We calculated the work function and density of states near the Fermi level of 7 films with (110) faces with rMS-RPBEl, using VASP 6.6.1, and the results are given below. Before these calculations, the crystal structures were relaxed with r2SCAN.

| crystal | crystal structure | film | work function (eV) | DOS within 0.2 eV of the Fermi level (states/eV per atom) |
|---|---|---|---|---|
| Nb8In(110) | I4/mmm | 6.9 Å | 4.38 | 1.409 |
| VO2(110) | rutile | 12.8 Å | 5.36 | 0.279 |
| Ag4TeSe5(110) | I4/m | 12.3 Å | 4.66 | 0.487 |
| TiSi2(110) | Fddd | 8.2 Å | 3.80 | 0.539 |
| Ta8Au(110) | I4/mmm | 20.4 Å | 4.65 | 0.912 |
| FeSi(110) | CsCl type | 17.4 Å | 4.83 | 0.246 |
| Mn2Al(110) | I4/mmm | 9.7 Å | 4.70 | 0.827 |

For density of states near the Fermi level, the extremes were Nb8In(110) at 1.409 states/eV per atom and FeSi(110) at 0.246 states/eV per atom. Crystals with a larger work function mostly had a lower density of states near the Fermi level. This did not hold for Ta8Au(110) and TiSi2(110). Ta8Au(110) had a larger work function (4.65 eV, against 3.80 eV for TiSi2(110)), and yet its density of states near the Fermi level was higher: 0.912 states/eV per atom against 0.539 states/eV per atom.